The table below gives the effective hole mass and formation energy of 10 crystals that contain aluminium, calculated with WC in SIESTA. Unlike the other columns, the mean atomic mass needs no calculation, since the formula alone fixes it.

```
crystal            hole mass (mₑ)  formation energy (eV/atom)  mean atomic mass (u)
Lu2ScAlO6 (C2/m)              1.2                     −3.5218                  51.8
ScAl2BiO6 (R3)                1.6                     −2.7489                  40.4
Sc5AlN6 (P-6m2)               0.4                     −2.0716                  28.0
Al5Sb2As2P (Cm)               0.3                     −0.3426                  55.9
Al2Ga3InP6 (P3m1)             0.3                     −0.4011                  47.0
Al5Sb4P (Imm2)                0.3                     −0.2157                  65.3
Al4AsP3 (Pm)                  0.4                     −0.5673                  34.5
Al2CuAuSe4 (I-4)              0.3                     −0.4803                  78.8
ScAlGaInS6 (R3)               1.1                     −1.0996                  44.9
Al3GaAg4O8 (R-3m)             0.8                     −1.8483                  44.4
```

The 3 crystals that contain oxygen have a mean effective hole mass of 1.2 mₑ. For the others the mean is 0.4 mₑ. A higher formation energy usually goes with a smaller effective hole mass in this table. This is a tendency, and it has exceptions. The tendency does not hold everywhere. Take ScAlGaInS6 and Sc5AlN6: ScAlGaInS6 has the higher formation energy, −1.0996 eV/atom against −2.0716 eV/atom, but its effective hole mass of 1.1 mₑ is larger than the 0.4 mₑ of Sc5AlN6. It is worth remembering that these calculations do not settle whether the crystals can be made. Several of them may exist only on paper.